### Band gaps of crystals that contain lead

Listed below are 9 crystals that contain lead. Their band gaps were calculated in GPAW 26.7.0 with LDA. Geometries come from a relaxation with PBE+D3(BJ). Unlike the other columns, mean atomic mass follows directly from the formula.

| crystal | mean atomic mass (u) | band gap (eV) |
|---|---|---|
| Ca2SnPbF8 (P4mm) | 46.5 | 3.3 |
| MgPbBr2Cl2 (Cm) | 77.0 | 2.9 |
| SnPbI4 (P2/m) | 138.9 | 1.7 |
| TiPb9O11 (P4) | 99.5 | 1.6 |
| MgPbSeS (P-6m2) | 85.6 | 0.9 |
| HgPbSe2 (P-6m2) | 141.4 | 0.0 |
| Al2GePbO6 (P-3m1) | 43.0 | 0.0 |
| Cu2PbP2Cl2 (Fmm2) | 66.7 | 0.0 |
| In4PbTe7 (P-3m1) | 130.0 | 0.0 |

Here, knowing mean atomic mass says little about band gap. Similar mean atomic mass, different band gap: SnPbI4 has 138.9 u and 1.7 eV, HgPbSe2 has 141.4 u and 0.0 eV.